For 12 crystals of space group I-4m2, the table gives the formation energy, density and volume per atom as calculated with LDA in SIESTA. Unlike the other columns, the mean atomic mass is taken from the formula.

```
crystal      formation energy (eV/atom)  density (g/cm³)  mean atomic mass (u)  volume per atom (Å³)
In2AuBiSe2                       -0.053             7.25                132.26                 30.27
Mg5Te3Se2                        -0.995             3.66                 66.23                 30.09
ScInGeTe4                        -0.462             6.13                106.12                 28.74
Ge2Pb3C                           0.806             8.07                129.81                 26.70
InSb                             -0.033             7.41                118.29                 26.51
Cd5SeS4                          -0.667             5.17                 76.93                 24.73
AlGa2SbAs2                       -0.289             4.98                 73.01                 24.34
AlPd3Bi2Cl2                      -0.550             8.30                104.39                 20.89
AlCuAg2                          -0.091             8.83                 76.57                 14.39
AlCuRu2                          -0.082             9.51                 73.17                 12.77
W2Si3C5                           0.182             7.56                 51.20                 11.25
CO2                              -1.308             3.14                 14.67                  7.75
```

Where the mean atomic mass is higher, the volume per atom is usually larger too. AlPd3Bi2Cl2 goes against this: its mean atomic mass is higher than that of Mg5Te3Se2 (104.39 u against 66.23 u), yet its volume per atom is smaller (20.89 Å³ against 30.09 Å³). As usual for LDA, volumes come out a little smaller than measured and densities a little higher.